### Formation energy, density and mean nearest-neighbour distance in crystals that contain bismuth

For 9 crystals that contain bismuth, the formation energy, density and mean nearest-neighbour distance given below were obtained from LDA calculations performed in CP2K 2026.2. The mean atomic mass follows from the formula alone and was not calculated.

| crystal | mean atomic mass (u) | formation energy (eV/atom) | density (g/cm³) | mean nearest-neighbour distance (Å) |
|---|---|---|---|---|
| BiSb3Te6 (Pm) | 134.0 | -0.127 | 6.868 | 3.012 |
| GeBi2Te2Se2 (Imm2) | 129.1 | -0.082 | 7.153 | 2.735 |
| GeBiSb3Te7 (P3m1) | 128.3 | -0.128 | 6.947 | 3.006 |
| Ge2Bi2Te3Se2 (Cm) | 122.7 | -0.112 | 7.024 | 2.732 |
| Bi2Sb2Te2SeS3 (Pm) | 109.2 | -0.215 | 6.763 | 2.791 |
| Ga3BiTe2Se4 (Cm) | 98.9 | -0.333 | 6.220 | 2.523 |
| Rb2AgBiBr6 (P4/mmm) | 96.7 | -1.295 | 4.678 | 2.917 |
| AlBiS3 (P3m1) | 66.4 | -0.706 | 4.803 | 2.417 |
| MgBi2O6 (C2/m) | 59.8 | -1.129 | 7.345 | 2.027 |

With 3.012 Å, BiSb3Te6 shows the largest mean nearest-neighbour distance of the crystals listed, whereas MgBi2O6 shows the smallest mean nearest-neighbour distance, 2.027 Å. Across the table, mean nearest-neighbour distance and mean atomic mass tend to increase together: crystals with a larger mean nearest-neighbour distance mostly have a higher mean atomic mass. The tendency does not hold for Rb2AgBiBr6 relative to Ge2Bi2Te3Se2: with 2.917 Å against 2.732 Å, Rb2AgBiBr6 has the larger mean nearest-neighbour distance, but its mean atomic mass of 96.7 u is lower than that of Ge2Bi2Te3Se2, 122.7 u.